## Computed electron affinity, ionisation energy and band gap for a set of films that contain phosphorus

For 12 films that contain phosphorus, the table gives the electron affinity, ionisation energy and band gap as calculated with HSE06@PBE. The calculations were run in GPAW 26.7.0. Before these calculations, the structures had been relaxed with a different method, LDA.

| crystal | crystal structure | film | electron affinity (eV) | ionisation energy (eV) | band gap (eV) |
|---|---|---|---|---|---|
| Ba2PCl(11-20) | R-3m | 11.4 Å | 1.92 | 3.390 | 1.5 |
| NaSnP(11-20) | P6_3mc | 3.8 Å | 2.90 | 4.128 | 1.2 |
| In3SbP2(110) | – | 12 Å, Sb at the surface | 3.61 | 4.516 | 0.9 |
| In3AsP2(11-20) | P3m1 | 8.3 Å | 3.65 | 5.476 | 1.8 |
| Ga2AsP(11-20) | R3m | 7.8 Å | 3.81 | 5.494 | 1.7 |
| BP(110) | – | 8 Å, P at the surface | 4.79 | 6.083 | 1.3 |
| Al3AsP2(100) | Imm2 | 7.8 Å | 4.05 | 6.098 | 2.1 |
| AlP(10-10) | wurtzite | 10.0 Å | 3.58 | 6.162 | 2.6 |
| GaAlP2(11-20) | P3m1 | 5.7 Å | 4.32 | 6.176 | 1.9 |
| AlGa2P3(11-20) | P3m1 | 3.8 Å | 3.46 | 6.186 | 2.7 |
| Al2AsP(11-20) | P3m1 | 3.9 Å | 3.43 | 6.301 | 2.9 |
| B3PN2(100) | Imm2 | 6.9 Å | 3.88 | 6.461 | 2.6 |

The two ends of the band gap column are Al2AsP(11-20), whose value of 2.9 eV is the largest, and In3SbP2(110), whose value of 0.9 eV is the smallest. Across most of the table, the crystals with a higher ionisation energy are also the ones with a larger band gap. Ba2PCl(11-20) and In3SbP2(110) are one counterexample. The ionisation energy of In3SbP2(110) (4.516 eV) is higher than that of Ba2PCl(11-20) (3.390 eV), but the band gap of In3SbP2(110) (0.9 eV) is smaller than that of Ba2PCl(11-20) (1.5 eV). The comparison of BP(110) with In3AsP2(11-20) gives a further exception. Although BP(110) reaches a higher ionisation energy of 6.083 eV, compared with 5.476 eV for In3AsP2(11-20), its band gap (1.3 eV) is smaller than that of In3AsP2(11-20) (1.8 eV). If only the 5 crystals that contain aluminium are considered, the mean band gap is 2.4 eV. The remaining crystals give a mean of 1.6 eV.